**Results for crystals that contain fluorine: maximum atomic spin moment and formation energy**

The table lists the maximum atomic spin moment and formation energy of 12 crystals that contain fluorine, calculated with PBE+U in VASP 6.6.1.

| crystal | structure | max. spin moment of an atom (μB) | formation energy (eV/atom) |
|---|---|---|---|
| RbVMnF6 | Imma | 4.67 | −3.15 |
| K2NaFeF6 | Fm-3m | 4.42 | −2.97 |
| K2Fe2O3F2 | C2/m | 4.18 | −2.18 |
| Ti2Mn4O9F2 | C2/m | 4.03 | −2.49 |
| K2AlFeF7 | Imma | 3.79 | −3.29 |
| Cs2HfFe3F12 | C2/m | 3.78 | −3.17 |
| K2MnCrF10 | Pmc2_1 | 2.95 | −2.82 |
| Cr2AgPbF9 | C2/c | 2.92 | −2.70 |
| CrPbF5 | P2_1/c | 2.91 | −2.90 |
| NiSn3O2F10 | C2/m | 1.87 | −2.52 |
| Cs2InNiF6 | Fm-3m | 1.79 | −2.61 |
| Li3V2AgF12 | P1 | 0.99 | −2.94 |

In the table, the highest formation energy belongs to K2Fe2O3F2 (−2.18 eV/atom) and the lowest formation energy to K2AlFeF7 (−3.29 eV/atom). Across these crystals, the formation energy gives no clear indication of the maximum atomic spin moment. Among the crystals, 3 contain oxygen. Their mean formation energy is −2.40 eV/atom, that of the others −2.95 eV/atom.